### Films with (11-20) faces: ionisation energy, electron affinity and minimum direct gap

For 9 films with (11-20) faces, the ionisation energy, electron affinity and minimum direct gap were calculated with r2SCAN, using the unnamed plane-wave code, and are given in the following table. Before these calculations, the structures were relaxed with PBEsol.

<table>
<tr><th>crystal</th><th>crystal structure</th><th>film</th><th>ionisation energy (eV)</th><th>electron affinity (eV)</th><th>minimum direct gap (eV)</th></tr>
<tr><td>AlInAs2(11-20)</td><td>R3m</td><td>4.2 Å</td><td>5.615</td><td>3.59</td><td>2.199</td></tr>
<tr><td>Mg3ZnO4(11-20)</td><td>R-3m</td><td>7.5 Å</td><td>4.763</td><td>2.89</td><td>1.872</td></tr>
<tr><td>Al2InAsP2(11-20)</td><td>P3m1</td><td>8.0 Å</td><td>5.745</td><td>4.11</td><td>1.832</td></tr>
<tr><td>Al3Ga2SbAs4(11-20)</td><td>R3m</td><td>8.1 Å</td><td>5.293</td><td>4.12</td><td>1.538</td></tr>
<tr><td>SiGeSn2(11-20)</td><td>R3m</td><td>6.4 Å, H-capped</td><td>4.880</td><td>3.55</td><td>1.496</td></tr>
<tr><td>SiGeSn(11-20)</td><td>P3m1</td><td>8.3 Å, H-capped</td><td>4.687</td><td>3.40</td><td>1.403</td></tr>
<tr><td>ZnHgSeS(11-20)</td><td>R3m</td><td>12.2 Å</td><td>5.886</td><td>4.58</td><td>1.310</td></tr>
<tr><td>GeSn(11-20)</td><td>P3m1</td><td>6.5 Å, H-capped</td><td>4.787</td><td>3.68</td><td>1.298</td></tr>
<tr><td>GaIn3N4(11-20)</td><td>R3m</td><td>5.2 Å</td><td>5.254</td><td>4.51</td><td>0.746</td></tr>
</table>

A larger electron affinity goes, as a rule, with a higher ionisation energy. Of GaIn3N4(11-20) and AlInAs2(11-20), it is GaIn3N4(11-20) that has the larger electron affinity (4.51 eV, against 3.59 eV for AlInAs2(11-20)). Its ionisation energy, however, is lower: 5.254 eV against 5.615 eV.